# Calculated electron affinity, band gap and ionisation energy for films with (001) faces

For 10 films with (001) faces, the electron affinity, band gap and ionisation energy were calculated with PBE in CP2K, and the results are collected below. The crystal structures had been relaxed beforehand with a different method, PBEsol.

```
crystal        crystal structure                     film  electron affinity (eV)  band gap (eV)  ionisation energy (eV)
Na2S(001)                   Pnma                   12.5 Å                   1.998          1.938                    3.94
Si(001)                  diamond         10.9 Å, H-capped                   3.778          1.247                    5.02
MnWO4(001)                  P2/c                   10.0 Å                   4.261          1.075                    5.34
Na3PTeS3(001)                  –  14 Å, Te at the surface                   3.860          1.668                    5.53
TiSiO4(001)                 P2/c                    8.9 Å                   4.299          1.651                    5.95
LiAlO2(001)             P4_12_12                    7.8 Å                   2.598          3.782                    6.38
ZrTiO4(001)                 C2/m                   14.5 Å                   4.016          2.866                    6.88
YNbO4(001)                  P2/c                    7.9 Å                   3.671          3.544                    7.22
ZrSiO4(001)               I4_1/a                   13.1 Å                   3.462          4.084                    7.55
CaF2(001)                   Pnma                    3.5 Å                   1.529          7.513                    9.04
```

Of the crystals in the table, TiSiO4(001) has the largest electron affinity, at 4.299 eV, while CaF2(001) has the smallest, at 1.529 eV. The electron affinity and the band gap largely run against each other: a larger electron affinity usually comes with a smaller band gap.

Not every pair fits, however. Compared with Si(001), ZrTiO4(001) has the larger electron affinity, 4.016 eV against 3.778 eV, and still its band gap of 2.866 eV is larger than the 1.247 eV of Si(001). YNbO4(001) and Na2S(001) also go against the tendency. With 3.671 eV for YNbO4(001) and 1.998 eV for Na2S(001), YNbO4(001) has the larger electron affinity, and yet its band gap of 3.544 eV is larger than that of Na2S(001) at 1.938 eV.